Values of effective electron mass and effective hole mass for crystals that contain oxygen

Listed are 15 crystals that contain oxygen with their effective electron mass and effective hole mass, each calculated with WC in GPAW 26.7.0.

```
crystal           structure  electron mass (mₑ)  hole mass (mₑ)
AlPO4                   I-4                0.57             4.2
BaO2                 I4/mmm                0.55             3.0
ScGa2InO6             P-6m2                0.34             2.6
TeO2               P4_12_12                0.88             2.1
ScGa3O6                  R3                0.31             2.0
TaAlO4                 Cmmm                0.83             1.7
ScGaIn2O6                R3                0.27             1.6
AlGaO3                  R3c                0.33             1.5
SnSiO4                P-4m2                0.23             1.4
CO2                P4_12_12                0.93             1.4
Al2CO                 I-42d                0.37             1.3
Ba2TiPbO6             Fm-3m                0.38             1.1
ScGaO3             P6_3/mmc                0.36             1.1
LuGaO3                 R-3c                0.37             0.9
YGaO3      cubic perovskite                0.49             0.8
```

Across these crystals, the effective hole mass gives no clear indication of the effective electron mass.